### Density and volume per atom of crystals that contain tantalum

The density and volume per atom shown here for 10 crystals that contain tantalum were not measured but calculated, with PBEsol+D3(BJ) as implemented in the unnamed code. The column for the mean atomic mass was determined by the formula of each compound, not by the calculations.

```
crystal         structure  density (g/cm³)  volume per atom (Å³)  mean atomic mass (u)
Ta2Si              I4/mcm             14.1                  15.4                   130
TaN                 P-62m             14.7                  11.0                    97
TaN               WC type             15.5                  10.4                    97
TaSi2              P6_222              9.5                  13.9                    79
TaC             rock salt             15.0                  10.7                    96
TaN             CsCl type             16.4                   9.8                    97
Ta2O5                P2/m              7.7                  13.7                    63
KTaO3    cubic perovskite              7.1                  12.5                    54
TaN             rock salt             15.8                  10.3                    97
Ta2C            CdI2 type             15.6                  13.3                   125
```

Of the crystals in the table, Ta2Si had the largest volume per atom, at 15.4 Å³, and TaN (CsCl type) the smallest, at 9.8 Å³. In most cases, a larger volume per atom was accompanied by a lower density. An exception to this tendency was Ta2Si: its volume per atom was larger than that of KTaO3 (15.4 Å³ against 12.5 Å³), yet its density was higher (14.1 g/cm³ against 7.1 g/cm³). Although Ta2Si had the larger volume per atom, it was the denser of the two because its atoms were heavier on average, with a mean atomic mass of 130 u against 54 u for KTaO3.